All values in the table come from r2SCAN calculations in VASP, and they cover the Fermi velocity, density of states near the Fermi level and mean nearest-neighbour distance of 8 crystals of space group P3m1 that contain tin.

```
crystal   mean Fermi velocity (×10⁵ m/s)  DOS within 0.2 eV of the Fermi level (states/eV per atom)  mean nearest-neighbour distance (Å)
HfGeSnC                            3.611                                                        0.5                                2.256
CoCuSnBi                           5.151                                                        0.6                                2.567
SiGeSn2                            4.247                                                        0.2                                2.588
CuAgAuSn                           9.474                                                        0.4                                2.595
InNiAuSn                           7.925                                                        0.5                                2.628
InCuSn                            11.401                                                        0.3                                2.685
InAuSn                            11.177                                                        0.4                                2.809
Ag2AuSn                           10.576                                                        0.3                                2.889
```

- Where the mean nearest-neighbour distance is larger, the Fermi velocity tends to be higher too.
- Ag2AuSn and InCuSn go the other way. The mean nearest-neighbour distance is 2.889 Å for Ag2AuSn and 2.685 Å for InCuSn, so larger for Ag2AuSn, but the Fermi velocity of Ag2AuSn is lower, 10.576 ×10⁵ m/s against 11.401 ×10⁵ m/s.
- With 2.588 Å for SiGeSn2 and 2.595 Å for CuAgAuSn, the mean nearest-neighbour distance is close, but the Fermi velocity comes out at 4.247 ×10⁵ m/s and 9.474 ×10⁵ m/s respectively.